We calculated the surface energy, net spin moment per atom, work function and density of states near the Fermi level of 7 films with (11-20) faces with PBEsol, using Quantum ESPRESSO 7.5. The table collects the results.

| crystal | crystal structure | film | surface energy (J/m²) | net moment per atom (μB) | work function (eV) | DOS within 0.2 eV of the Fermi level (states/eV per atom) |
|---|---|---|---|---|---|---|
| TiN(11-20) | WC type | 5.7 Å | 2.56 | 0.160 | 4.0 | 0.64 |
| Al3Co(11-20) | R-3m | 5.6 Å | 1.57 | 0.209 | 4.3 | 0.69 |
| FeNi(11-20) | WC type | 4.9 Å | 2.63 | 1.788 | 4.4 | 0.94 |
| CoCu(11-20) | R-3m | 7.4 Å | 2.37 | 0.840 | 4.5 | 1.07 |
| CoNi(11-20) | WC type | 7.3 Å | 2.94 | 1.240 | 4.5 | 1.43 |
| CoPd(11-20) | R-3m | 7.9 Å | 2.07 | 1.119 | 4.7 | 1.19 |
| NiPd(11-20) | WC type | 5.3 Å | 2.01 | 0.574 | 4.8 | 1.71 |

The density of states near the Fermi level ranges from 0.64 states/eV per atom for TiN(11-20) up to 1.71 states/eV per atom for NiPd(11-20). Crystals with a larger work function mostly have a higher density of states near the Fermi level too. CoNi(11-20) and CoPd(11-20) are one counterexample. The work function of CoPd(11-20) (4.7 eV) is larger than that of CoNi(11-20) (4.5 eV), but the density of states near the Fermi level of CoPd(11-20) (1.19 states/eV per atom) is lower than that of CoNi(11-20) (1.43 states/eV per atom).